For 14 films that contain strontium, the work function, mean nearest-neighbour distance and density of states near the Fermi level were calculated with PBEsol using the unnamed plane-wave code. The results are given in the table below.

| crystal | crystal structure | film | work function (eV) | mean nearest-neighbour distance (Å) | DOS within 0.2 eV of the Fermi level (states/eV per atom) |
|---|---|---|---|---|---|
| SrPt2Si(11-20) | P6_222 | 7.2 Å | 3.9 | 2.4779 | 0.514 |
| Sr3Zn3Ag4Au11(100) | – | 11 Å, Ag at the surface | 4.2 | 2.7728 | 0.376 |
| SrYCoO4(100) | I4mm | 5.5 Å | 3.4 | 2.0210 | 0.536 |
| SrPdP(11-20) | P6_3/mmc | 6.1 Å | 3.4 | 2.5766 | 0.990 |
| BaSrCa8(110) | P4/m | 18.6 Å | 2.8 | 3.8413 | 1.369 |
| SrCaLi4(10-10) | – | 11 Å, Sr at the surface | 2.6 | 3.1600 | 0.782 |
| SrZnAu5(100) | I-4m2 | 3.6 Å | 4.9 | 2.7658 | 0.358 |
| Ba2Sr7(10-11) | – | 10 Å, Sr at the surface | 2.5 | 4.0008 | 1.458 |
| SrLa(11-20) | WC type | 3.9 Å | 2.6 | 3.7278 | 2.361 |
| SrVPbO4(001) | – | 13 Å, Pb at the surface | 2.8 | 2.1017 | 0.397 |
| Ba2SrPt3Sb3(10-10) | R32 | 9.1 Å | 3.4 | 2.7772 | 0.549 |
| Sr5Al3Ga2Ge5(11-20) | – | 11 Å, Ga at the surface | 3.8 | 2.7670 | 0.461 |
| SrZnGaPt(11-20) | R3m | 10.9 Å | 3.6 | 2.6542 | 0.543 |
| Ba2Sr6Eu(10-11) | – | 10 Å, Eu at the surface | 2.5 | 3.9742 | 1.458 |

A mean work function of 4.2 eV was found for the 3 crystals that contain zinc, against 3.1 eV for the others. Crystals with a larger work function generally had a lower density of states near the Fermi level, although the trend was not strict. Compared with SrVPbO4(001), SrZnGaPt(11-20) had a larger work function (3.6 eV against 2.8 eV) but a higher density of states near the Fermi level (0.543 states/eV per atom against 0.397 states/eV per atom), contrary to the trend. A further exception was found for BaSrCa8(110) and SrCaLi4(10-10). Although the work function of BaSrCa8(110) was larger (2.8 eV vs. 2.6 eV), its density of states near the Fermi level of 1.369 states/eV per atom was higher than the 0.782 states/eV per atom of SrCaLi4(10-10).